## The density of states near the Fermi level, density and formation energy of crystals that contain titanium from calculations

For 10 crystals that contain titanium, we compute the density of states near the Fermi level, density and formation energy with optB88-vdW, using SIESTA 5.4.2, and collect the results in the table below.

| crystal | structure | DOS within 0.2 eV of the Fermi level (states/eV per atom) | density (g/cm³) | formation energy (eV/atom) |
|---|---|---|---|---|
| Ti2NiCN2 | P3m1 | 0.5 | 5.272 | -1.0833 |
| TiTeSe | P-6m2 | 0.5 | 5.571 | -0.8514 |
| TiCoSi | P-62m | 0.8 | 5.693 | -0.7518 |
| ZrTi4N5 | I4/m | 0.4 | 5.729 | -2.1497 |
| TiAlCu2 | P4mm | 0.6 | 6.023 | -0.2014 |
| TiGe2 | I4/mmm | 0.9 | 6.342 | -0.1805 |
| TiGe2 | Fddd | 0.4 | 6.446 | -0.3462 |
| Sr2TiTaO6 | P4/mmm | 0.2 | 6.499 | -3.5128 |
| TiMo | R-3m | 1.3 | 7.339 | 0.1353 |
| TiTaN2O | Fmmm | 0.5 | 7.796 | -1.6622 |

Of all the crystals here, TiMo shows the highest density of states near the Fermi level, at 1.3 states/eV per atom, while Sr2TiTaO6 shows the lowest density of states near the Fermi level, at 0.2 states/eV per atom. The density of states near the Fermi level and the formation energy mostly rise together: a higher density of states near the Fermi level usually comes with a higher formation energy. The trend breaks for Ti2NiCN2 and TiGe2 (Fddd). Although the density of states near the Fermi level of Ti2NiCN2 is higher (0.5 states/eV per atom, compared with 0.4 states/eV per atom for TiGe2 (Fddd)), the formation energy of Ti2NiCN2 is lower (-1.0833 eV/atom, compared with -0.3462 eV/atom).